## Data on maximum shift of a host atom, density of states near the Fermi level and outward shift of the neighbours for point defects in crystals that contain zirconium

This table gives the maximum shift of a host atom, density of states near the Fermi level and outward shift of the neighbours of 12 point defects in crystals that contain zirconium. Every value was computed with PBEsol using Quantum ESPRESSO 7.5.

| crystal | crystal structure | defect | max. shift of a host atom (Å) | DOS within 0.4 eV of the Fermi level (states/eV per atom) | mean outward shift of neighbours (Å) |
|---|---|---|---|---|---|
| Zr6AlSiC4 | P-6m2 | Zr vacancy (site 2 of 3), cell of 35 atoms | 0.736 | 0.3 | 0.17 |
| Zr6P2O | C2/m | P vacancy, cell of 26 atoms | 0.152 | 0.7 | -0.01 |
| Zr4WC5 | R-3m | W-on-Zr antisite (site 1 of 2), cell of 30 atoms | 0.140 | 0.3 | -0.09 |
| ZrTa3C4 | Pm-3m | C vacancy (next to 4 Ta and 2 Zr), cell of 31 atoms | 0.130 | 0.3 | 0.09 |
| Zr3O | P6_322 | Zr vacancy, cell of 23 atoms | 0.126 | 0.8 | 0.11 |
| ZrTi3N4 | Pm-3m | Zr vacancy, cell of 31 atoms | 0.112 | 0.4 | -0.03 |
| ZrTiSi2 | Pmn2_1 | Si vacancy (next to 2 Si, 3 Ti and 4 Zr), cell of 31 atoms | 0.105 | 0.5 | -0.02 |
| Zr3Ti5N4 | Amm2 | Ti-on-Zr antisite (site 2 of 3), cell of 24 atoms | 0.104 | 0.5 | -0.08 |
| ZrZnNi4 | F-43m | Zn-on-Ni antisite, cell of 24 atoms | 0.067 | 0.7 | 0.01 |
| Zr2Hf2CN3 | P-6m2 | N vacancy (next to 6 Hf), cell of 31 atoms | 0.043 | 0.3 | 0.04 |
| Zr2InC | P6_3/mmc | In vacancy, cell of 31 atoms | 0.029 | 0.4 | 0.00 |
| Zr3HfC3N | R3m | Hf-on-Zr antisite (site 1 of 3), cell of 32 atoms | 0.013 | 0.2 | -0.01 |

Comparing outward shift of the neighbours with maximum shift of a host atom across the entries reveals no clear pattern. Mean outward shift of the neighbours: -0.04 Å for the 3 crystals that contain titanium, 0.03 Å for the others. Among all entries, the Zr vacancy in Zr6AlSiC4 shows the largest outward shift of the neighbours (0.17 Å) and the W-on-Zr antisite in Zr4WC5 the smallest (-0.09 Å).